The 8 crystals that contain cadmium in the following table were each treated with vdW-DF-C09 in SIESTA 5.4.2, and the table shows the calculated minimum optical phonon frequency, maximum zone-centre phonon frequency without LO shift and band gap.

\begin{tabular}{lrrrr}
\hline
crystal & structure & min. optical phonon at Γ (cm⁻¹) & max. phonon at Γ, no LO shift (cm⁻¹) & band gap (eV) \\
\hline
Cd2Si & antifluorite & 116 & 213 & 0.000 \\
CdAu3 & Cu3Au type & 90 & 167 & 0.000 \\
CdAg2S2 & P-3m1 & 87 & 264 & 0.000 \\
ZnCdSe2 & R3m & 46 & 214 & 0.712 \\
MgCdTe2 & P3m1 & 23 & 255 & 1.386 \\
MgCdSe2 & P3m1 & 46 & 285 & 1.425 \\
CsCdCl3 & cubic perovskite & 41 & 244 & 1.722 \\
MgCdS2 & P3m1 & 61 & 339 & 1.998 \\
\hline
\end{tabular}

As the maximum zone-centre phonon frequency without LO shift becomes higher, the band gap mostly becomes larger too, with some exceptions. Compare CdAg2S2 with ZnCdSe2: CdAg2S2 has the higher maximum zone-centre phonon frequency without LO shift (264 cm⁻¹ against 214 cm⁻¹) but the smaller band gap (0.000 eV against 0.712 eV). The 3 crystals that contain magnesium have a mean band gap of 1.603 eV, compared with 0.487 eV for the others.